For 10 crystals of two elements I calculated the densities of states near the Fermi level with r2SCAN, using VASP 6.6.1, and collected the results below. All structures come from an earlier relaxation with PBE. Mean atomic mass is listed for reference. It follows from the formula.

```
crystal    structure  DOS within 0.2 eV of the Fermi level (states/eV per atom)  mean atomic mass (u)
NiRu5          P-6m2                                                       0.95                 94.01
AgAs3     Cu3Au type                                                       0.57                 83.16
WMo6            C2/m                                                       0.56                108.51
GaBi            R-3m                                                       0.54                139.35
Hf2Ge         I4/mcm                                                       0.35                143.20
Cu2Sb         P4/nmm                                                       0.29                 82.95
AgAu5           P2/m                                                       0.25                182.12
NaAu2    cubic Laves                                                       0.24                138.98
ZrC        rock salt                                                       0.13                 51.62
GaBi     zinc blende                                                       0.08                139.35
```

There is no clear trend linking mean atomic mass to density of states near the Fermi level among these crystals. Of all the crystals here, GaBi (zinc blende) has the lowest density of states near the Fermi level, 0.08 states/eV per atom, and NiRu5 the highest, 0.95 states/eV per atom.